## Calculated elastic constant C33, elastic constant C11, transverse speed of sound and formation energy of crystals of space group P-3m1 that contain carbon

For 10 crystals of space group P-3m1 that contain carbon, the table reports the elastic constant C33, elastic constant C11, transverse speed of sound and formation energy as calculated with MACE-MPA-0 in MACE.

| crystal | C33 (GPa) | C11 (GPa) | transverse speed of sound (km/s) | formation energy (eV/atom) |
|---|---|---|---|---|
| CrMo3C2N2 | 716 | 598.43 | 4.378 | -0.15 |
| TaVC2 | 612 | 515.93 | 4.058 | -0.30 |
| Zr4Nb2CN5 | 541 | 508.84 | 4.575 | -1.35 |
| Ti3C2N | 510 | 549.64 | 6.308 | -1.20 |
| TaVC | 487 | 460.21 | 3.221 | -0.53 |
| TaNbC | 462 | 431.84 | 3.034 | -0.58 |
| Hf3CN2 | 455 | 496.59 | 3.494 | -1.59 |
| Zr3CN2 | 454 | 468.11 | 4.820 | -1.50 |
| Nb6CN2 | 363 | 399.45 | 3.106 | -0.70 |
| TiTaC | 350 | 377.51 | 2.681 | -0.64 |

At 598.43 GPa, the elastic constant C11 of CrMo3C2N2 is the highest in the table. The lowest elastic constant C11 belongs to TiTaC, with 377.51 GPa. The elastic constant C33 and the elastic constant C11 mostly rise together: a higher elastic constant C33 usually comes with a higher elastic constant C11. Compared with Hf3CN2, TaVC has a higher elastic constant C33 (487 GPa against 455 GPa) and still an elastic constant C11 that is lower (460.21 GPa against 496.59 GPa).